Results for films with (100) faces: density of states near the Fermi level and work function

For 13 films with (100) faces, the density of states near the Fermi level and work function were calculated with rev-vdW-DF2 using CP2K, and the results are given below. These calculations start from structures relaxed with another method, PBE.

```
crystal          crystal structure                    film  DOS within 0.2 eV of the Fermi level (states/eV per atom)  work function (eV)
CaYAgGe(100)                  C2/m                   5.5 Å                                                       0.64                 3.0
LiSc2Ga2(100)               P4/mbm                   6.9 Å                                                       1.21                 3.6
HfTiN2(100)                 P4/nmm                   4.7 Å                                                       0.53                 3.8
Zr2Au(100)                  I4/mmm                   6.6 Å                                                       1.21                 3.8
LaCu2Ge2(100)               I4/mmm                   6.4 Å                                                       0.57                 4.0
AlIn6(100)                    C2/m                  17.5 Å                                                       0.49                 4.1
Ta2Se(100)                  P4/nmm                   6.7 Å                                                       0.93                 4.2
LaRuSi3(100)                  I4mm                   8.5 Å                                                       0.44                 4.2
HfTiMo2Si4(100)                  –  8 Å, Hf at the surface                                                       0.61                 4.2
TiNbP2(100)                   Imm2                   5.0 Å                                                       0.78                 4.4
TaNbN2(100)                   Imm2                   5.9 Å                                                       0.63                 4.4
TiMoSi2(100)                     –  8 Å, Ti at the surface                                                       0.73                 4.5
Ti2SiGe3(100)                   C2                   4.3 Å                                                       0.79                 4.7
```

Across the table, knowing the work function of a crystal says little about its density of states near the Fermi level.